Calculated minimum direct gap and electron affinity of sheets that contain selenium

Calculations with r2SCAN+rVV10, carried out in the unnamed plane-wave code, provided the minimum direct gap and electron affinity of the 12 sheets that contain selenium given in the table.

```
crystal,form,minimum direct gap (eV),electron affinity (eV)
Hf3SnSe2S6,single layer,0.315,6.26
ZrTiSnSe6,single layer,0.735,5.49
ZrSeS,single layer,0.997,5.31
In2Se3,2 layers,1.246,4.45
MoSe2,4 layers,1.513,4.14
MoSeS,single layer,1.650,4.20
InSe,"turned 180°, Se over Se",1.718,4.37
HfSe2,2 layers,1.768,5.00
AgBiP2Se6,2 layers,1.889,3.97
In2SeS,single layer,2.258,4.26
Ga3SeS2,2 layers,2.325,3.65
PbSeO3,3 layers,3.596,2.45
```

With 6.26 eV, Hf3SnSe2S6 has the largest electron affinity of all crystals in the table, whereas the electron affinity of PbSeO3 is smallest, at 2.45 eV. Where the minimum direct gap is larger, the electron affinity is mostly smaller. Counter to this tendency, the electron affinity of HfSe2 (5.00 eV) is larger than that of MoSe2 (4.14 eV), even though the minimum direct gap of HfSe2 is larger (1.768 eV vs 1.513 eV).